Crystals of four elements and their maximum zone-centre phonon frequency without LO shift, mean nearest-neighbour distance and minimum optical phonon frequency

This table covers 12 crystals of four elements. Their maximum zone-centre phonon frequency without LO shift, mean nearest-neighbour distance and minimum optical phonon frequency were calculated with MACE-MPA-0 using MACE.

| crystal | max. phonon at Γ, no LO shift (cm⁻¹) | mean nearest-neighbour distance (Å) | min. optical phonon at Γ (cm⁻¹) |
|---|---|---|---|
| Nb3Pd4WSi4 (Pm) | 339 | 2.48 | 79.6 |
| ZrTi2NbSi8 (Pmm2) | 406 | 2.53 | 80.6 |
| ZnCdSn2O6 (R3) | 585 | 2.09 | 101.1 |
| Zr2HfNbN4 (P-6m2) | 616 | 2.25 | 103.2 |
| Ba2TlRuO6 (Fm-3m) | 627 | 2.22 | -115.2 |
| Sc3Al3Ga2N8 (Cm) | 667 | 2.05 | -102.8 |
| Sr2RuSnO6 (I4/m) | 681 | 2.14 | -70.9 |
| Ba2TiPbO6 (P4mm) | 685 | 2.17 | 63.1 |
| SrMgNb2O6 (P4/mmm) | 709 | 2.19 | -195.4 |
| NbSi4Ge2C3 (P3m1) | 740 | 2.10 | 25.6 |
| LuYAl2O6 (P4/mmm) | 807 | 1.99 | -94.5 |
| TiTeH2O6 (R-3) | 1255 | 1.58 | -1339.7 |

Between TiTeH2O6, at 1.58 Å, and ZrTi2NbSi8, at 2.53 Å, lie all other mean nearest-neighbour distances of the table. The mean nearest-neighbour distance and the maximum zone-centre phonon frequency without LO shift mostly move in opposite directions in this table. Compared with ZnCdSn2O6, SrMgNb2O6 has a larger mean nearest-neighbour distance, 2.19 Å against 2.09 Å. Even so, its maximum zone-centre phonon frequency without LO shift of 709 cm⁻¹ is higher than that of ZnCdSn2O6, 585 cm⁻¹. In the phonon table, a negative frequency denotes an imaginary mode. Such a mode shows that the structure is not stable in this form. Calculations of this kind do not show whether all of these crystals can be made, and some exist only on paper.